## A look at electron affinity and band gap in films that contain zinc

For 11 films that contain zinc, we calculated the electron affinity and band gap with PBE+D3, using SIESTA 5.4.2, and gathered the results in the table. Before these calculations, the structures had been relaxed with PBEsol.

| crystal | crystal structure | film | electron affinity (eV) | band gap (eV) |
|---|---|---|---|---|
| Zn5Te4Se(100) | Imm2 | 4.2 Å | 2.5 | 2.9 |
| MgZn3SeS3(010) | Cm | 7.8 Å | 3.2 | 3.0 |
| Zn2TeSe(11-20) | R3m | 8.3 Å | 3.2 | 2.1 |
| ZnHgTeSe(11-20) | P3m1 | 4.3 Å | 3.3 | 2.4 |
| MgZn3HgS5(11-20) | R3m | 5.8 Å | 3.4 | 2.4 |
| ZnCdNCl(11-20) | R3m | 6.9 Å | 3.5 | 1.2 |
| Li2ZnGeO4(010) | C2/m | 4.4 Å | 3.6 | 1.6 |
| ZnCd3Se2S2(11-20) | R3m | 8.2 Å | 4.0 | 1.9 |
| MgZn2CdO4(11-20) | P3m1 | 8.3 Å | 4.1 | 1.5 |
| ZnSnO3(0001) | R-3 | 9.4 Å | 4.5 | 2.3 |
| ZnGeN2(11-20) | R3m | 4.8 Å | 4.9 | 0.6 |

The electron affinity generally moves against the band gap. Crystals with a larger band gap mostly show a smaller electron affinity, even if not all of them do. ZnSnO3(0001) and ZnCdNCl(11-20) go against this trend. ZnSnO3(0001) has the larger band gap (2.3 eV against 1.2 eV), yet its electron affinity is larger, at 4.5 eV against 3.5 eV. MgZn3SeS3(010) has the largest band gap in the table, at 3.0 eV, and ZnGeN2(11-20) the smallest, at 0.6 eV.